**Films with (010) faces: calculated band gap, ionisation energy and electron affinity**

This table summarises the band gap, ionisation energy and electron affinity of 6 films with (010) faces. Each value comes from a PBE calculation run in VASP.

| crystal | crystal structure | film | band gap (eV) | ionisation energy (eV) | electron affinity (eV) |
|---|---|---|---|---|---|
| LaTaO4(010) | Cmc2_1 | 15.0 Å | 3.318 | 6.1 | 2.8 |
| SnSiO4(010) | Cmmm | 16.3 Å | 1.346 | 7.1 | 5.8 |
| Cd5Te4Se(010) | R3m | 9.3 Å | 1.331 | 5.4 | 4.1 |
| Ga2Se3(010) | – | 12 Å, Se at the surface | 1.278 | 5.4 | 4.2 |
| Sn2Sb2Se5(010) | Cm | 5.9 Å | 1.155 | 4.8 | 3.6 |
| HfNbO4(010) | Pmmn | 7.2 Å | 0.153 | 3.3 | 3.2 |

Sorting the table by band gap shows the ionisation energy generally increasing as well, with some exceptions. LaTaO4(010) and SnSiO4(010) go against this tendency. LaTaO4(010) has the larger band gap (3.318 eV against 1.346 eV), yet its ionisation energy is lower (6.1 eV against 7.1 eV).